For 8 crystals of space group P4/mmm that contain platinum, elastic constant C33, elastic constant C13, bulk modulus and elastic constant C11 were calculated with EAM using LAMMPS. The results are given below.

| crystal | C33 (GPa) | C13 (GPa) | bulk modulus (GPa) | C11 (GPa) |
|---|---|---|---|---|
| Fe4CoNi2Pt | 173.9 | 146.50 | 156.20 | 174 |
| NiPt | 239.7 | 195.58 | 214.59 | 301 |
| Fe6CoPt5 | 179.7 | 186.24 | 188.27 | 256 |
| Ni9PdPt2 | 246.1 | 171.03 | 196.95 | 249 |
| Co2Ni5Pt | 232.0 | 162.59 | 189.43 | 246 |
| Fe6Pd5Pt | 202.2 | 161.71 | 179.83 | 276 |
| CoCu9Pt2 | 187.6 | 134.10 | 152.39 | 189 |
| Co7Pd6Pt | 230.7 | 172.90 | 195.57 | 300 |

NiPt has the highest bulk modulus, at 214.59 GPa. CoCu9Pt2 has the lowest, at 152.39 GPa. Elastic constant C33 and bulk modulus tend to move together here. Crystals with a higher elastic constant C33 mostly show a higher bulk modulus. Compared with NiPt, Ni9PdPt2 has a higher elastic constant C33 (246.1 GPa against 239.7 GPa) but a lower bulk modulus (196.95 GPa against 214.59 GPa), contrary to the tendency. Averaged over the 5 entries that contain cobalt, the bulk modulus is 176.37 GPa, compared with 197.12 GPa for the rest.